**Mean nearest-neighbour distance and maximum zone-centre phonon frequency without LO shift of crystals of space group Imm2 from calculation**

The following table gives the mean nearest-neighbour distance and maximum zone-centre phonon frequency without LO shift for 14 crystals of space group Imm2. These values come from PET-OMat-S calculations carried out in UPET 0.3.1.

\begin{tabular}{lrr}
\hline
crystal & mean nearest-neighbour distance (Å) & max. phonon at Γ, no LO shift (cm⁻¹) \\
\hline
Cd4HgTe5 & 2.871 & 143 \\
SnPb2TeS2 & 2.967 & 187 \\
Ge3Sn3Pb4 & 2.789 & 203 \\
Au2GeS3 & 2.350 & 328 \\
La2Al2InSb & 2.886 & 335 \\
Ti3TaAl8 & 2.735 & 352 \\
Al7Sb4P3 & 2.535 & 405 \\
Al3As2P & 2.418 & 409 \\
Ta2SeC & 2.375 & 533 \\
InB2Sb2As & 2.262 & 569 \\
YAlInN3 & 2.191 & 574 \\
TiNbWN3 & 2.122 & 601 \\
Ta2Nb2MoC5 & 2.207 & 637 \\
TaNbFe2O8 & 1.977 & 805 \\
\hline
\end{tabular}

A larger mean nearest-neighbour distance is, in most cases, accompanied by a lower maximum zone-centre phonon frequency without LO shift. The trend does not hold for Al7Sb4P3 and Au2GeS3. Although the mean nearest-neighbour distance of Al7Sb4P3 is larger (2.535 Å compared with 2.350 Å), its maximum zone-centre phonon frequency without LO shift is higher, at 405 cm⁻¹ against 328 cm⁻¹. Some of these crystals exist only on paper, and calculations of this kind cannot show whether all of them can be made.